The table below lists the mean nearest-neighbour distance, effective electron mass and effective hole mass of 13 crystals of space group Cm, all calculated with WC in SIESTA.

```
crystal         mean nearest-neighbour distance (Å)  electron mass (mₑ)  hole mass (mₑ)
Cd4TeSe3                                       2.67               0.048             0.1
MgCd2HgTe4                                     2.81               0.067             0.2
MgZn2Al3Sb3Te3                                 2.67               0.092             0.2
Zn7Te5SeS                                      2.50               0.101             0.2
Mg2ZnCdSeS3                                    2.41               0.187             0.5
ScAlIn2N4                                      2.02               0.187             1.4
Mg3Zn3Cd2O8                                    2.00               0.200             0.8
Mg3CdS4                                        2.48               0.217             0.6
Mg3Pb3Se2S4                                    2.74               0.304             0.5
Al5Sb2As2P                                     2.48               0.335             0.3
Al5Sb3AsP                                      2.50               0.369             0.3
Sc4AlGa2InN8                                   2.16               0.392             0.6
Mg2TiSiO6                                      1.84               2.451             3.4
```

As a rule of thumb for this table, the effective hole mass is smaller in crystals whose mean nearest-neighbour distance is larger. Not every pair fits. Mg3Pb3Se2S4 has a mean nearest-neighbour distance of 2.74 Å and Zn7Te5SeS one of 2.50 Å, so the mean nearest-neighbour distance of Mg3Pb3Se2S4 is larger, but the effective hole mass of Mg3Pb3Se2S4 is larger: 0.5 mₑ, compared with 0.2 mₑ for Zn7Te5SeS. MgCd2HgTe4 and Cd4TeSe3 are another exception: MgCd2HgTe4 has the larger mean nearest-neighbour distance (2.81 Å against 2.67 Å), yet its effective hole mass is larger, at 0.2 mₑ compared with 0.1 mₑ.